### Table of formation energy and volume per atom for crystals that contain zirconium

In this round I calculated formation energy and volume per atom for 13 crystals that contain zirconium using VASP with PBEsol, and I list the values here. The mean atomic mass in the table is not a calculated result. It follows directly from the formula of each crystal.

| crystal | formation energy (eV/atom) | volume per atom (Å³) | mean atomic mass (u) |
|---|---|---|---|
| Zr6Ga2Co (P-62m) | −0.447 | 19.1 | 82.86 |
| Zr2Sn2SeS7 (Cm) | −0.914 | 23.4 | 60.27 |
| MgZr2Hf (Pmm2) | 0.091 | 21.9 | 96.31 |
| ZrMoP (P-62m) | −1.086 | 15.6 | 72.72 |
| ZrSnO4 (P-4m2) | −2.584 | 11.4 | 45.66 |
| ZrSi2N4 (spinel) | −1.107 | 10.0 | 29.06 |
| ZrHf2BCN (Pm) | −1.219 | 12.5 | 80.84 |
| Zr3TiSe8 (P-43m) | −1.040 | 22.7 | 79.44 |
| ZrAlN2 (R-3m) | −1.475 | 10.1 | 36.55 |
| ZrPtPb3O7 (I4mm) | −1.517 | 14.4 | 84.99 |
| ZrGaAu (half-Heusler) | −0.593 | 20.1 | 119.31 |
| ZrSnS4 (Cmmm) | −0.871 | 22.8 | 56.36 |
| Zr2TaNbC2N2 (Pc) | −1.238 | 11.5 | 63.54 |

On the whole, a larger volume per atom is mostly found in the crystals whose formation energy is higher. I note an exception in ZrSi2N4 compared with ZrPtPb3O7: its formation energy is higher (−1.107 eV/atom versus −1.517 eV/atom), while its volume per atom is smaller (10.0 Å³ versus 14.4 Å³). Although ZrMoP (−1.086 eV/atom) and ZrSi2N4 (−1.107 eV/atom) are nearly equal in formation energy, they differ clearly in volume per atom, with 15.6 Å³ and 10.0 Å³ respectively.